Using GPAW 26.7.0 with PBE+D3, the maximum gap near the Fermi level and distance to the site's neighbours were calculated for 6 point defects in crystals that contain phosphorus, and the results are collected below.

\begin{tabular}{lrrrr}
\hline
crystal & crystal structure & defect & max. gap near the Fermi level (eV) & mean distance to neighbours (Å) \\
\hline
GaP & zinc blende & Pb-doped, cell of 32 atoms & 0.84 & 2.660 \\
Ga2AsP & R3m & 25\% Te & 0.52 & 2.695 \\
Ga4AsP3 & R-3m & Si-doped, cell of 32 atoms & 0.33 & 2.388 \\
AlP & zinc blende & Ge-doped, cell of 32 atoms & 1.21 & 2.449 \\
Al2AsP & Cm & 25\% Te, −3.6\% biaxial strain in the (11-20) plane & 0.32 & 2.644 \\
GaAlP2 & R3m & 14.3\% Ge & 1.57 & 2.414 \\
\hline
\end{tabular}

The maximum gap near the Fermi level ranges from 0.32 eV for Al2AsP with 25% Te to 1.57 eV for GaAlP2 with 14.3% Ge. Within this set, the distance to the site's neighbours shows no consistent dependence on the maximum gap near the Fermi level. A mean maximum gap near the Fermi level of 0.39 eV is found for the 3 entries that contain arsenic, as against 1.21 eV for the others.